**Crystals of space group P-3m1: net spin moment per atom and band gap on the k-point mesh**

The net spin moment per atom and band gap on the k-point mesh of 8 crystals of space group P-3m1 were calculated with r2SCAN, using VASP 6.6.1, and are given in the table. The input structures are PBE+U relaxed structures. Gaps under 0.1 eV are given as zero. The mean atomic mass is fixed by the formula and is not a result of the runs.

```
crystal      net moment per atom (μB)  mean atomic mass (u)  gap on the k-point mesh (eV)
Sr5V4O15                        0.000                    37                          1.47
K2Ni2Bi2O7                      0.000                    56                          1.42
K3V2BiO8                        0.000                    40                          3.50
AlNi2F9                         0.000                    26                          0.00
K6TiV2F18                       0.074                    27                          0.75
Cr2TlMo4O17                     0.125                    40                          0.00
K9TiFe2F18                      0.303                    28                          0.00
K2Mn2Sb2O7                      0.615                    42                          0.00
```

On the whole, band gap on the k-point mesh runs against net spin moment per atom: the larger the net spin moment per atom, the smaller the band gap on the k-point mesh, with exceptions. K6TiV2F18 and AlNi2F9 go against this: K6TiV2F18 has the larger net spin moment per atom (0.074 μB against 0.000 μB) but the larger band gap on the k-point mesh (0.75 eV against 0.00 eV).